# A table of band gaps for crystals of four elements

Using VASP with MS2, the band gaps were calculated for 9 crystals of four elements. The table below shows what came out. The atomic positions and cell shapes come from an earlier relaxation with PBEsol. The column with the mean atomic mass is different from the others, because it depends only on the formula and not on any calculation.

```
crystal            mean atomic mass (u)  band gap (eV)
Mn2Ni4HgSi (R-3m)                  71.7          0.000
Hf2TaGeO8 (Pmm2)                   61.5          0.000
MnCrNi2As2 (Pmm2)                  62.4          0.000
CsBaInP2 (P-4m2)                   89.4          0.324
La2TiFeS6 (Fm-3m)                  57.4          0.439
La2ZrFeS6 (Fm-3m)                  61.7          0.680
La2HfFeS6 (Fm-3m)                  70.5          0.721
Al6SbAs3P2 (Cm)                    47.5          1.557
SrPbNF (R3m)                       82.0          1.581
```

A simple series shows a clear trend. In La2TiFeS6 0.439 eV, La2ZrFeS6 0.680 eV, La2HfFeS6 0.721 eV, one element is replaced by the next one down its group, and each replacement raises the band gap. The band gap and the mean atomic mass show no clear connection in these results. It is instructive to compare Al6SbAs3P2 with SrPbNF. Their band gap is almost the same (1.557 eV and 1.581 eV), yet the mean atomic mass is 47.5 u for Al6SbAs3P2 and 82.0 u for SrPbNF.